**Band gap and ionisation energy for a set of films that contain silicon**

Below are the band gap and ionisation energy of 8 films that contain silicon. All values come from WC calculations run in SIESTA 5.4.2. Relaxation of the structures had been done with PBE before this step.

| crystal | crystal structure | film | band gap (eV) | ionisation energy (eV) |
|---|---|---|---|---|
| BaAl2Si2(010) | Pnma | 4.3 Å | 0.45 | 3.277 |
| Si4Ge2SnC3(11-20) | R3m | 3.5 Å | 0.57 | 4.614 |
| Si2GeC(11-20) | R3m | 3.5 Å | 0.60 | 4.754 |
| HfSiC2(11-20) | R3m | 6.6 Å | 0.76 | 3.558 |
| TiSiC2(11-20) | P3m1 | 6.4 Å | 0.84 | 4.352 |
| SiSe2(110) | I-42d | 10.6 Å | 1.97 | 6.113 |
| Si5Ge(11-20) | P3m1 | 3.9 Å, H-capped | 2.09 | 5.042 |
| SiGe(110) | zinc blende | 4.0 Å, H-capped | 2.20 | 5.010 |

At 6.113 eV, the ionisation energy of SiSe2(110) is the highest in the set, while BaAl2Si2(010) comes lowest with 3.277 eV. With some exceptions, the crystals whose ionisation energy is higher also show a larger band gap. The trend does not hold for Si4Ge2SnC3(11-20) and HfSiC2(11-20). Although Si4Ge2SnC3(11-20) has the higher ionisation energy (4.614 eV against 3.558 eV), its band gap is smaller: 0.57 eV against 0.76 eV.